**Density of states near the Fermi level and Fermi velocity for a set of crystals that contain ruthenium**

This table gives the density of states near the Fermi level and Fermi velocity of 10 crystals that contain ruthenium, as obtained from SCAN calculations carried out in VASP. The geometries entering these calculations come from a prior relaxation with r2SCAN. Unlike the other columns, the mean atomic mass does not come from the calculations but simply from the formula.

\begin{tabular}{lrrr}
\hline
crystal & DOS within 0.2 eV of the Fermi level (states/eV per atom) & mean atomic mass (u) & mean Fermi velocity (×10⁵ m/s) \\
\hline
TaAlAgRu (F-43m) & 0.875 & 104.22 & 2.720 \\
TaCuRu2 (Heusler) & 1.304 & 111.66 & 2.942 \\
TiTaRu2 (Heusler) & 0.941 & 107.74 & 3.165 \\
CoPdPtRu (Pmmm) & 0.821 & 115.38 & 3.917 \\
TiTaRhRu (P4mm) & 0.750 & 108.20 & 3.929 \\
TaCuRhRu (P4mm) & 0.428 & 112.12 & 3.986 \\
PtRu3 (Imm2) & 1.021 & 124.57 & 4.099 \\
AlRu (R-3m) & 0.671 & 64.03 & 4.607 \\
TaAlRhRu (P4mm) & 0.538 & 102.98 & 4.642 \\
Al2RhRu (Heusler) & 0.258 & 64.49 & 9.035 \\
\hline
\end{tabular}

Looking down the table, one sees that the Fermi velocity mostly runs opposite to the density of states near the Fermi level: crystals with a higher density of states near the Fermi level usually have a lower Fermi velocity. A comparison of PtRu3 with CoPdPtRu runs against this tendency: PtRu3 has a higher density of states near the Fermi level (1.021 states/eV per atom against 0.821 states/eV per atom), and yet its Fermi velocity, 4.099 ×10⁵ m/s, is higher than the 3.917 ×10⁵ m/s of CoPdPtRu. The comparison of AlRu with TaCuRhRu gives a further counterexample. The density of states near the Fermi level is higher for AlRu (0.671 states/eV per atom) than for TaCuRhRu (0.428 states/eV per atom), while the Fermi velocity is higher for AlRu (4.607 ×10⁵ m/s) than for TaCuRhRu (3.986 ×10⁵ m/s). If the table is split into the 6 crystals that contain tantalum and the others, the mean Fermi velocity is 3.564 ×10⁵ m/s for the first group and 5.415 ×10⁵ m/s for the second. The highest Fermi velocity in the table belongs to Al2RhRu, with 9.035 ×10⁵ m/s, and the lowest Fermi velocity to TaAlAgRu, with 2.720 ×10⁵ m/s.